### Density and volume per atom of crystals of two elements

Table entries give the density and volume per atom for 10 crystals of two elements. These values come from LDA calculations carried out in VASP. The mean atomic mass is determined by the formula and does not depend on the calculations.

```
crystal             density (g/cm³)  volume per atom (Å³)  mean atomic mass (u)
CdRe (P4/mmm)                  15.2                 16.32                   149
IrP (zinc blende)              10.7                 17.39                   112
InCu (NiAs type)                8.4                 17.62                    89
NbSi (CsCl type)                6.7                 15.04                    60
Ti3Ag (Cu3Au type)              6.6                 15.93                    63
La3Mg (Fm-3m)                   6.1                 30.10                   110
LaSc (NiAs type)                5.7                 26.66                    92
TiS (WC type)                   4.7                 13.99                    40
ZrO3 (ReO3 type)                3.4                 17.14                    35
NaH (zinc blende)               1.2                 16.27                    12
```

The density ranges from 1.2 g/cm³ for NaH to 15.2 g/cm³ for CdRe. The table shows a tendency for the density to grow as the mean atomic mass grows.

LaSc and NbSi run against this tendency. LaSc has the higher mean atomic mass (92 u against 60 u), yet its density is lower (5.7 g/cm³ against 6.7 g/cm³). The density of LaSc is lower than that of NbSi despite its heavier atoms. The explanation lies in the volume per atom. For LaSc it is 26.66 Å³, and for NbSi it is 15.04 Å³. Density is the mean atomic mass divided by this volume, so the larger volume of LaSc accounts for the difference.